We calculated the band gap on the k-point mesh and net spin moment per atom of 9 crystals of space group C2/m with r2SCAN. The runs were done in VASP 6.6.1. The table below collects the results. The geometries come from an earlier relaxation with PBE+U. Zero stands for any gap under 0.1 eV. The mean atomic mass is not a computed result. It follows directly from the chemical formula.

```
crystal,gap on the k-point mesh (eV),net moment per atom (μB),mean atomic mass (u)
Cr3Fe2PdO8,0.00,1.14,36
Li3MnNi2O6,0.00,0.50,24
V7SbO12,0.00,0.70,34
Sr3Ni10O17,0.00,0.11,37
NaLi3Mn4O8,0.20,0.00,24
LiTi2VF11,0.27,0.20,24
Ba3Ta2CrO9,0.30,0.27,65
Li3Cr2FeO6,0.91,0.00,23
Mn3SiO5,1.41,0.00,30
```

A larger net spin moment per atom usually goes with a smaller band gap on the k-point mesh in this set. Ba3Ta2CrO9 and Sr3Ni10O17 form an exception. Ba3Ta2CrO9 leads in net spin moment per atom, with 0.27 μB against 0.11 μB. Its band gap on the k-point mesh is larger nonetheless, with 0.30 eV against 0.00 eV.